The table below lists the calculated band gaps of 16 crystals that contain oxygen, obtained with revPBE in GPAW. These values were computed on structures relaxed beforehand with r2SCAN. Unlike the other columns, the mean atomic mass comes from the chemical formula, not from the calculations.

```
crystal,structure,mean atomic mass (u),band gap (eV)
KScPb2O6,Amm2,59,0.000
Ti2O3,R-3c,29,0.000
ZrHfTaNbO8,Cmm2,56,0.000
WGeO4,Pnna,53,1.254
Sc2TaNbN4O2,Amm2,45,1.346
ScNbPb2O6,P4/mmm,65,1.454
Y3BiSe2O4,Amm2,70,1.794
Hf3TiO8,P-4m2,59,2.394
SnSiO4,Pmma,35,2.458
ZrTiO4,P2_1,34,2.484
TiSnO4,Pnc2,38,3.057
LaTa2AlO8,Cm,55,3.299
ScGa3O6,R3,35,3.537
NaLaHf2O6,P4/mmm,61,3.595
KLuZr2O6,Pmm2,49,3.877
HfSiO4,Fmmm,45,4.436
```

No clear connection between mean atomic mass and band gap can be read from these values. If only the 3 crystals that contain niobium are taken, the mean band gap is 0.933 eV. Without them it is 2.476 eV.

Measured band gaps are usually larger than those calculated with revPBE.